**Computed formation energy and band gap of crystals of space group C2/m**

ABINIT 10.8.3 calculations at the PBE level provide the formation energy and band gap listed here for 9 crystals of space group C2/m. The mean atomic mass is not a calculated result but follows from the formula.

```json
[
  {"crystal": "Zr4HfTa2N7", "formation energy (eV/atom)": -1.4994, "mean atomic mass (u)": 71.7, "band gap (eV)": 0.0},
  {"crystal": "Ta4Nb2N3", "formation energy (eV/atom)": -0.9369, "mean atomic mass (u)": 105.7, "band gap (eV)": 0.0},
  {"crystal": "WMoSi4", "formation energy (eV/atom)": -0.4153, "mean atomic mass (u)": 65.4, "band gap (eV)": 0.0},
  {"crystal": "Nb2V4N3", "formation energy (eV/atom)": -0.9289, "mean atomic mass (u)": 48.0, "band gap (eV)": 0.0},
  {"crystal": "NaLi2Rh3O6", "formation energy (eV/atom)": -1.1542, "mean atomic mass (u)": 36.8, "band gap (eV)": 1.2},
  {"crystal": "Ba2TaBiO6", "formation energy (eV/atom)": -2.5217, "mean atomic mass (u)": 76.1, "band gap (eV)": 2.6},
  {"crystal": "K4LiInF8", "formation energy (eV/atom)": -2.7125, "mean atomic mass (u)": 30.7, "band gap (eV)": 4.0},
  {"crystal": "K4LiGaF8", "formation energy (eV/atom)": -2.7690, "mean atomic mass (u)": 27.5, "band gap (eV)": 4.7},
  {"crystal": "K4LiAlF8", "formation energy (eV/atom)": -3.0259, "mean atomic mass (u)": 24.4, "band gap (eV)": 5.7}
]
```

In most cases, the crystals whose band gap is larger have a lower formation energy. One exception is NaLi2Rh3O6: its band gap is larger than that of Zr4HfTa2N7 (1.2 eV against 0.0 eV), yet its formation energy is higher (-1.1542 eV/atom against -1.4994 eV/atom). The 3 crystals that contain fluorine have a mean band gap of 4.8 eV, the others one of 0.6 eV. Band gap falls at each step along K4LiAlF8 5.7 eV, K4LiGaF8 4.7 eV, K4LiInF8 4.0 eV, where one element moves down its group.

With PBE, calculated band gaps usually come out smaller than measured values. These results do not establish that all of the crystals can be made, and some exist only on paper.